For this table we took 10 crystals of space group P-6m2 that contain sulfur and ran r2SCAN+D3(BJ) calculations in VASP to get their lattice parameter a and formation energy. Calculations like these did not tell us whether all of these crystals can be made, and some of them exist only on paper.

| crystal | a (Å) | formation energy (eV/atom) |
|---|---|---|
| WMoS4 | 3.169 | -1.0183 |
| ReMo3S8 | 3.179 | -0.8857 |
| TaWSe2S2 | 3.311 | -0.9409 |
| TaNb3S8 | 3.328 | -1.2649 |
| HfWS4 | 3.337 | -1.2307 |
| TaReTe2S2 | 3.397 | -0.5568 |
| VReTe2S2 | 3.403 | -0.3424 |
| NbReTe2S2 | 3.417 | -0.3709 |
| NbTeS | 3.463 | -0.8444 |
| NaGaS2 | 3.663 | -0.3417 |

Looking down the lattice parameter a column, NaGaS2 came out on top with 3.663 Å, while WMoS4 was at the other end with 3.169 Å. Crystals whose formation energy was higher usually had a lattice parameter a that was larger as well, with some exceptions. ReMo3S8 and HfWS4 were among the cases that broke the trend. With -0.8857 eV/atom, ReMo3S8 had a formation energy that was higher than the -1.2307 eV/atom of HfWS4, and still its lattice parameter a of 3.179 Å was smaller than the 3.337 Å of HfWS4. When we split the table, the 3 crystals that contain tungsten averaged a lattice parameter a of 3.272 Å and the rest one of 3.407 Å.